**A table of elastic constant C13 and longitudinal speed of sound for crystals of space group P4/nmm**

Calculated elastic constant C13 and longitudinal speed of sound are given for 16 crystals of space group P4/nmm, using PBEsol as implemented in the unnamed code.

| crystal | C13 (GPa) | longitudinal speed of sound (km/s) |
|---|---|---|
| NbRuN | 191.25 | 7.2 |
| HfTiN2 | 105.85 | 7.1 |
| CaPdBN | 83.38 | 6.5 |
| NbWC | 193.26 | 6.4 |
| ZrCoGe2 | 101.45 | 5.7 |
| ThNi2P2 | 133.94 | 5.5 |
| ThCu2Si2 | 118.41 | 5.2 |
| NaZnP | 24.16 | 4.9 |
| ZrTiAg | 91.50 | 4.9 |
| ZrAg | 100.66 | 4.8 |
| TaNb | 152.09 | 4.6 |
| ThAs2 | 67.60 | 4.2 |
| NaZnAs | 21.05 | 4.0 |
| LaAgSb2 | 53.21 | 3.8 |
| ThSb2 | 55.05 | 3.7 |
| ThBi2 | 45.08 | 3.1 |

Crystals with a higher longitudinal speed of sound tend to have a higher elastic constant C13 as well. This does not hold for CaPdBN and TaNb: CaPdBN has the higher longitudinal speed of sound (6.5 km/s against 4.6 km/s), but its elastic constant C13 is lower (83.38 GPa against 152.09 GPa). The 3 crystals that contain niobium have a mean elastic constant C13 of 178.87 GPa, the others 77.03 GPa. Among all entries, NbWC has the highest elastic constant C13 at 193.26 GPa, while NaZnAs has the lowest at 21.05 GPa. The series ThAs2 67.60 GPa, ThSb2 55.05 GPa, ThBi2 45.08 GPa shows elastic constant C13 dropping with every step down the group.